# Calculated lattice parameter a and band gap of crystals of space group Fm-3m

Collected here are the lattice parameter a and band gap of 6 crystals of space group Fm-3m, as obtained from HSEsol calculations in the unnamed plane-wave code. Derived from the formula alone, the mean atomic mass is not a calculated result.

| crystal | mean atomic mass (u) | a (Å) | band gap (eV) |
|---|---|---|---|
| Ca2ScRuO6 | 32.2 | 7.8116 | 1.64 |
| Sr2ScRuO6 | 41.7 | 7.8987 | 1.69 |
| Ba2ScRuO6 | 51.7 | 8.0413 | 1.73 |
| Ni6Cu2C | 54.6 | 7.1102 | 0.00 |
| Zn2Ni6C | 55.0 | 7.1634 | 0.00 |
| In2Ni6C | 66.0 | 7.4409 | 0.00 |

A tendency can be seen for the band gap to be larger in crystals whose lattice parameter a is larger. Along the series Ca2ScRuO6 1.64 eV, Sr2ScRuO6 1.69 eV, Ba2ScRuO6 1.73 eV, in which one element moves down its group, the band gap rises at each step. Taken on their own, the 3 crystals that contain oxygen give a mean band gap of 1.69 eV, against 0.00 eV for the rest.